Listed here are 9 crystals of space group P2_1/c with their formation energy, net spin moment per atom and volume per atom, each obtained from a PBE+U calculation in VASP.

| crystal | formation energy (eV/atom) | net moment per atom (μB) | volume per atom (Å³) |
|---|---|---|---|
| RbMnF4 | -2.96 | 0.667 | 16.3 |
| NaNi3O2F6 | -1.84 | 0.583 | 11.7 |
| Na2LiFeF6 | -2.95 | 0.500 | 11.8 |
| LiCrAg2F6 | -2.36 | 0.300 | 12.6 |
| Ti2FeAs2O10 | -2.41 | 0.267 | 13.2 |
| V2As2O7 | -1.90 | 0.000 | 12.9 |
| Sr2CoB2O6 | -2.83 | 0.000 | 13.0 |
| LiFe3O2F6 | -2.50 | 0.000 | 11.2 |
| Sr2CoTeO6 | -2.34 | 0.000 | 13.0 |

No clear connection between net spin moment per atom and formation energy appears in these results. Averaged over the 6 crystals that contain oxygen, the net spin moment per atom is 0.142 μB, compared with 0.489 μB for all others.